## Surface energy and mean nearest-neighbour distance of films with (110) faces that contain tin from calculation

The table lists the surface energy and mean nearest-neighbour distance of 9 films with (110) faces that contain tin, calculated with PET-OMat-S in UPET 0.3.1.

```
crystal          crystal structure    film  surface energy (J/m²)  mean nearest-neighbour distance (Å)
ThPdSn(110)           half-Heusler  14.2 Å                    1.2                                2.866
Li2AgSn(110)               Heusler   4.6 Å                    0.5                                2.804
PdSn4(110)                    Ccce   8.6 Å                    0.5                                2.726
IrSn4(110)                    Ccce   8.4 Å                    0.7                                2.685
MnRh2Sn(110)               Heusler   6.6 Å                    1.4                                2.638
CdSnAs2(110)                 I-42d   4.3 Å                    0.4                                2.596
Ni3Sn2Sb2(110)                C2/m  11.4 Å                    0.8                                2.551
HfTiNi2Sn2(110)             Pmn2_1  11.5 Å                    1.9                                2.532
HfSnS4(110)                   Imma   5.1 Å                    0.3                                2.414
```

The highest surface energy belongs to HfTiNi2Sn2(110) (1.9 J/m²). The lowest belongs to HfSnS4(110) (0.3 J/m²). Within this set, knowing the mean nearest-neighbour distance of a crystal says little about its surface energy.